Calculated ionisation energy, surface energy and band gap of films with (11-20) faces

The ionisation energy, surface energy and band gap of 9 films with (11-20) faces were calculated with PBE by means of CP2K 2026.2. The values are reported in the table below.

```
crystal,crystal structure,film,ionisation energy (eV),surface energy (J/m²),band gap (eV)
Ga2InAs2P(11-20),P3m1,6.2 Å,5.0,0.5,0.510
Na2TaNbO6(11-20),R-3,11.1 Å,6.4,0.9,2.811
SrSb2O6(11-20),P-31m,5.4 Å,6.6,0.9,2.209
LiTaO3(11-20),R3c,7.8 Å,7.1,1.3,3.078
HfSiC2(11-20),P3m1,6.7 Å,3.7,1.7,1.019
Si3GeSnC3(11-20),P3m1,8.5 Å,4.5,0.7,0.191
LiGaTe2(11-20),R3m,6.6 Å,5.0,0.2,1.058
Li4PCl(11-20),R-3m,10.5 Å,4.1,0.4,1.295
AlInAs2(11-20),R3m,8.4 Å,5.2,0.5,1.247
```

The highest ionisation energy in the table is found for LiTaO3(11-20) (7.1 eV), and the lowest ionisation energy for HfSiC2(11-20) (3.7 eV). As a rule, though not without exceptions, the crystals with the larger band gaps are also those with the higher ionisation energies. Comparison of Li4PCl(11-20) with Ga2InAs2P(11-20) shows a departure from this pattern. The band gap of Li4PCl(11-20) is larger (1.295 eV compared with 0.510 eV), whereas its ionisation energy is lower (4.1 eV compared with 5.0 eV).